The table lists the minimum direct gap and layer spacing of 8 sheets that contain tantalum, calculated with PBE+D3(BJ) in VASP.

```json
[
  {"crystal": "Ta2S5", "minimum direct gap (eV)": 0.2, "layer spacing (Å)": 5.55},
  {"crystal": "TaIrS4", "minimum direct gap (eV)": 0.3, "layer spacing (Å)": 5.78},
  {"crystal": "Ta2GaBiSe8", "minimum direct gap (eV)": 0.8, "layer spacing (Å)": 5.96},
  {"crystal": "TaReS4", "minimum direct gap (eV)": 1.4, "layer spacing (Å)": 6.06},
  {"crystal": "Ta2Se5", "minimum direct gap (eV)": 0.8, "layer spacing (Å)": 6.20},
  {"crystal": "TaVO5", "minimum direct gap (eV)": 2.1, "layer spacing (Å)": 7.09},
  {"crystal": "TaNbMo2O11", "minimum direct gap (eV)": 2.3, "layer spacing (Å)": 8.46},
  {"crystal": "Ta2Mo2O11", "minimum direct gap (eV)": 2.7, "layer spacing (Å)": 8.46}
]
```

Highest value of minimum direct gap: Ta2Mo2O11, 2.7 eV. Lowest value: Ta2S5, 0.2 eV. In most cases, a crystal whose minimum direct gap is larger also has a larger layer spacing.

TaReS4 and Ta2Se5 run against this tendency. TaReS4 has the larger minimum direct gap, 1.4 eV against 0.8 eV, but its layer spacing, 6.06 Å, is smaller than the 6.20 Å of Ta2Se5. Averaged over the 3 crystals that contain oxygen, the minimum direct gap is 2.4 eV. Averaged over the others, it is 0.7 eV.